**Change in volume per atom and distance to the site's neighbours, computed for point defects in crystals that contain mercury**

This table lists change in volume per atom and distance to the site's neighbours for 10 point defects in crystals that contain mercury, all calculated with PBEsol in GPAW 26.7.0.

| crystal | crystal structure | defect | change in volume (%) | mean distance to neighbours (Å) |
|---|---|---|---|---|
| ZnCdHg4Se6 | Cm | 16.7% P | -2.952 | 2.43 |
| Cd3HgSe2S2 | P3m1 | Ga-doped, cell of 32 atoms | -0.229 | 2.49 |
| Zn2CdHgS4 | P3m1 | 6.25% As, +2.4% biaxial strain in the (0001) plane | 0.627 | 2.47 |
| Hg5Te4S | Imm2 | 25% Bi | 0.914 | 2.84 |
| Cd5HgTe3S3 | P3m1 | I-doped, cell of 36 atoms | 1.090 | 3.02 |
| Cd2HgSe2S | Imm2 | Sb-doped, cell of 30 atoms | 1.165 | 2.73 |
| ZnHgSeS | Cm | 25% Au, −3% biaxial strain in the (10-10) plane | 1.385 | 2.51 |
| Cd3HgTe3S | Pm | I-doped, cell of 32 atoms | 1.390 | 3.02 |
| Cd4Hg2SeS5 | P3m1 | Bi-doped, cell of 36 atoms | 1.896 | 2.79 |
| CdHgTeS | R3m | I-doped, cell of 28 atoms | 3.749 | 3.11 |

Roughly speaking, crystals with a larger distance to the site's neighbours tend to have a larger change in volume per atom too. Hg5Te4S with 25% Bi and ZnHgSeS with 25% Au don't follow the trend. The distance to the site's neighbours of Hg5Te4S with 25% Bi is 2.84 Å, that of ZnHgSeS with 25% Au 2.51 Å, yet Hg5Te4S with 25% Bi has the smaller change in volume per atom: 0.914 % against 1.385 %.

I-doped Cd5HgTe3S3 and Bi-doped Cd4Hg2SeS5 don't follow it either: I-doped Cd5HgTe3S3 has the larger distance to the site's neighbours, 3.02 Å to 2.79 Å for Bi-doped Cd4Hg2SeS5, but a change in volume per atom of 1.090 %, which is smaller than the 1.896 % of Bi-doped Cd4Hg2SeS5. Of the crystals listed, 3 contain zinc. Their change in volume per atom averages -0.313 %, against 1.425 % for the remaining ones. Of all the crystals listed, I-doped CdHgTeS comes out with the largest change in volume per atom, 3.749 %, while ZnCdHg4Se6 with 16.7% P has the smallest, -2.952 %.